The following 20 crystals of two elements are listed with their densities of states near the Fermi level, as calculated in FLEUR with WC. Before these calculations, all structures had been relaxed with PBEsol. Mean atomic mass is fixed by the formula and is not a calculated quantity.

\begin{tabular}{lrrr}
\hline
crystal & structure & DOS within 0.2 eV of the Fermi level (states/eV per atom) & mean atomic mass (u) \\
\hline
Ni2Ir7 & P-31m & 1.230 & 162.55 \\
MgBi2 & Cmcm & 0.527 & 147.42 \\
Fe3Pt5 & Pm & 0.915 & 142.87 \\
AuPd2 & Cmcm & 1.243 & 136.60 \\
TaMo3 & Cmmm & 0.472 & 117.20 \\
W4N3 & I4/mmm & 0.671 & 111.05 \\
PtRu9 & P-6m2 & 0.852 & 110.47 \\
LiBi & P4/mmm & 0.320 & 107.96 \\
Sn6O & P-31m & 0.541 & 104.04 \\
Mo3Sn & P6\_3/mmc & 0.645 & 101.64 \\
HfV2 & cubic Laves & 2.139 & 93.46 \\
TiRh & CsCl type & 1.409 & 75.39 \\
IrO2 & I4\_1/amd & 0.590 & 74.74 \\
ZrZn2 & cubic Laves & 1.233 & 73.99 \\
Ga7Mo & Fm-3m & 0.710 & 73.00 \\
FeCo & P2\_1/m & 0.904 & 57.39 \\
Ti2Ni & antifluorite & 1.761 & 51.48 \\
Fe4N & Pm-3m & 1.319 & 47.48 \\
MoO2 & P4\_2/mnm & 0.506 & 42.65 \\
Al4Cu & I4/mmm & 0.346 & 34.29 \\
\hline
\end{tabular}

The highest density of states near the Fermi level belongs to HfV2, at 2.139 states/eV per atom. The lowest belongs to LiBi, at 0.320 states/eV per atom. For these crystals, mean atomic mass and density of states near the Fermi level are not related in any evident way. Similar mean atomic mass, different density of states near the Fermi level: TiRh (75.39 u, 1.409 states/eV per atom) and IrO2 (74.74 u, 0.590 states/eV per atom).